Table of effective electron mass, band gap, lattice parameter a and effective hole mass for crystals of space group Fm-3m that contain chlorine

For 6 crystals of space group Fm-3m that contain chlorine, the effective electron mass, band gap, lattice parameter a and effective hole mass were calculated with r2SCAN using the unnamed plane-wave code, and the results are collected in the following table.

| crystal | electron mass (mₑ) | band gap (eV) | a (Å) | hole mass (mₑ) |
|---|---|---|---|---|
| K2TeCl6 | 0.6 | 2.700 | 10.1747 | 1.828 |
| K2AgSbCl6 | 0.4 | 1.578 | 10.5884 | 0.386 |
| Cs2TeCl6 | 0.7 | 2.893 | 10.5743 | 2.301 |
| CsTlCl3 | 0.3 | 1.248 | 11.1725 | 0.614 |
| Cs2AgSbCl6 | 0.4 | 1.644 | 10.7108 | 0.415 |
| Cs2PtCl6 | 0.9 | 2.293 | 10.3370 | 3.629 |

Among the crystals in the table, Cs2PtCl6 has the largest effective electron mass, at 0.9 mₑ, and CsTlCl3 the smallest, at 0.3 mₑ. Crystals with a larger effective electron mass tend to have a smaller lattice parameter a, although the relation is not strict. Not every pair follows this rule. With 0.7 mₑ against 0.6 mₑ, Cs2TeCl6 has a larger effective electron mass than K2TeCl6, but its lattice parameter a is larger: 10.5743 Å compared with 10.1747 Å.